Worked example with films with (110) faces: ionisation energy, minimum direct gap and electron affinity

Below you will find 12 films with (110) faces. Their ionisation energy, minimum direct gap and electron affinity were calculated with revPBE, and GPAW 26.7.0 was the program used. These calculations start from structures that had already been relaxed with PBE.

```
crystal       crystal structure                   film  ionisation energy (eV)  minimum direct gap (eV)  electron affinity (eV)
SrCO3(110)                 Pnma                 11.2 Å                    5.44                    3.506                    1.97
SiO2(110)                C222_1                  4.4 Å                    7.94                    5.890                    2.05
CuBr(110)           zinc blende                  8.1 Å                    4.47                    1.631                    2.84
AlCuTe2(110)              I-42d                  8.6 Å                    4.68                    1.289                    3.66
CdTe(110)           zinc blende                  9.4 Å                    5.22                    1.537                    3.69
GaSb(110)           zinc blende                  4.4 Å                    4.78                    1.331                    3.79
GaP(110)            zinc blende                 15.6 Å                    5.27                    1.832                    4.02
CdSe(110)           zinc blende                  6.6 Å                    5.57                    1.526                    4.04
PbTe(110)             rock salt                 11.6 Å                    4.50                    0.553                    4.12
CuInS2(110)               I-42d                  7.9 Å                    4.99                    0.700                    4.29
GaCuS2(110)               I-42d                  5.7 Å                    5.40                    1.389                    4.31
Ga2SbP(110)                   –  9 Å, P at the surface                    4.74                    0.582                    4.32
```

A quick scan shows that the minimum direct gap ranges from 0.553 eV for PbTe(110) up to 5.890 eV for SiO2(110). As a general pattern, the electron affinity tends to be smaller where the minimum direct gap is larger. Some crystals may not follow it. Exceptions do occur, such as GaP(110) compared with AlCuTe2(110). With 1.832 eV against 1.289 eV, GaP(110) has the larger minimum direct gap, but its electron affinity (4.02 eV) is larger than that of AlCuTe2(110) (3.66 eV).